# Calculated surface energy and mean nearest-neighbour distance of films that contain barium

Calculations with PET-OMAD-S in UPET 0.3.1 were performed for 10 films that contain barium, and the resulting surface energy and mean nearest-neighbour distance are collected in the table below.

```
crystal           crystal structure    film  surface energy (J/m²)  mean nearest-neighbour distance (Å)
BaSrAlGa3(11-20)               P3m1   4.4 Å                   0.77                                2.746
Ba3SrBi2(100)                  Immm  10.6 Å                   0.30                                3.488
BaAgO2(001)                    Cmcm   8.7 Å                   0.55                                2.175
BaAl2Si2(010)                  Pnma   6.4 Å                   0.85                                2.609
BaSn5(11-20)                 P6/mmm  10.7 Å                   0.38                                3.095
BaCd2Sb2(10-11)               P-3m1   7.3 Å                   0.29                                2.917
BaN2(010)                      C2/c   6.5 Å                   0.56                                1.692
Ba2SO(11-20)                   P3m1   4.6 Å                   0.24                                2.548
BaAl4(100)                   I4/mmm   4.6 Å                   0.81                                2.801
Ba3Al2Si2(010)                 Immm  10.2 Å                   0.59                                2.851
```

Within this table, the mean nearest-neighbour distance gives no clear indication of the surface energy. The surface energy ranges from 0.24 J/m² for Ba2SO(11-20) to 0.85 J/m² for BaAl2Si2(010).